## A table of band gap, ionisation energy and electron affinity for films with (001) faces that contain germanium

For this exercise we took 7 films with (001) faces that contain germanium and calculated their band gap, ionisation energy and electron affinity with r2SCAN, using VASP 6.6.1. The results are in the table.

| crystal | crystal structure | film | band gap (eV) | ionisation energy (eV) | electron affinity (eV) |
|---|---|---|---|---|---|
| ZrGeO4(001) | I4_1/a | 7.9 Å | 4.492 | 7.83 | 3.3 |
| TiGeO4(001) | P2_1/c | 4.9 Å | 2.835 | 7.37 | 4.5 |
| MgGeO3(001) | Pnma | 9.9 Å | 2.525 | 7.10 | 4.6 |
| MgGeO2(001) | Pnma | 15.1 Å | 1.815 | 5.44 | 3.6 |
| Si3Ge2(001) | C2/m | 16.1 Å, H-capped | 1.155 | 4.83 | 3.7 |
| GeO2(001) | rutile | 4.3 Å | 1.153 | 7.21 | 6.1 |
| GeSn(001) | Pmma | 6.2 Å, H-capped | 0.903 | 5.08 | 4.2 |

The largest band gap in the table belonged to ZrGeO4(001), with 4.492 eV, and the smallest to GeSn(001), with 0.903 eV. Next we compared the ionisation energy with the band gap. Crystals with a higher ionisation energy mostly had a larger band gap as well, though not in every case. Not all crystals followed this. Compared with MgGeO2(001), GeO2(001) had a higher ionisation energy, 7.21 eV against 5.44 eV, and still a smaller band gap, 1.153 eV against 1.815 eV.